For 7 films with (100) faces, electron affinity and ionisation energy were calculated with PBEsol in VASP 6.6.1 and are tabulated below.

| crystal | crystal structure | film | electron affinity (eV) | ionisation energy (eV) |
|---|---|---|---|---|
| HfTiO4(100) | P-42_1m | 7.1 Å | 5.0 | 7.585 |
| Cd5Se2S3(100) | I-4m2 | 8.4 Å | 4.3 | 5.801 |
| Ga3AsN2(100) | Imm2 | 5.1 Å | 4.3 | 5.247 |
| SiGe(100) | Iba2 | 10.2 Å, H-capped | 4.0 | 4.100 |
| Bi2SO2(100) | Pnnm | 3.8 Å | 3.4 | 5.023 |
| Zn3TeSeS(100) | Imm2 | 4.0 Å | 3.3 | 5.213 |
| Sc5InN6(100) | C2/m | 6.8 Å | 3.1 | 3.779 |

Crystals whose ionisation energy is higher tend to have a larger electron affinity as well. Compared with SiGe(100), Zn3TeSeS(100) has a higher ionisation energy (5.213 eV, 4.100 eV) and still a smaller electron affinity (3.3 eV, 4.0 eV). Values of ionisation energy run from 3.779 eV (Sc5InN6(100)) up to 7.585 eV (HfTiO4(100)).